**Calculated surface energy, ionisation energy and electron affinity of films that contain hafnium**

Calculated surface energy, ionisation energy and electron affinity are tabulated for 7 films that contain hafnium. Calculations were done with PBEsol in Quantum ESPRESSO.

| crystal | crystal structure | film | surface energy (J/m²) | ionisation energy (eV) | electron affinity (eV) |
|---|---|---|---|---|---|
| HfMoO5(010) | Cm | 9.6 Å | 0.31 | 6.994 | 5.5 |
| HfTa2O6(11-20) | P-3m1 | 7.2 Å | 0.68 | 4.213 | 3.9 |
| Zr2HfS6(10-10) | P-3m1 | 8.1 Å | 0.32 | 6.297 | 5.5 |
| HfTiO4(110) | I4_1/amd | 4.8 Å | 1.03 | 7.592 | 4.4 |
| ZrHfO4(010) | P2_1/c | 4.8 Å | 1.24 | 7.623 | 3.3 |
| HfSnO4(010) | P2_1/c | 4.8 Å | 1.34 | 7.774 | 5.4 |
| HfNbO4(100) | P-42_1m | 9.6 Å | 1.00 | 4.406 | 4.0 |

The surface energy ranges from 0.31 J/m² for HfMoO5(010) to 1.34 J/m² for HfSnO4(010). A tendency is seen: as the ionisation energy rises, the surface energy mostly rises with it. Against this trend, the surface energy of HfMoO5(010) (0.31 J/m²) is lower than that of HfTa2O6(11-20) (0.68 J/m²), even though the ionisation energy of HfMoO5(010) (6.994 eV) is higher than that of HfTa2O6(11-20) (4.213 eV).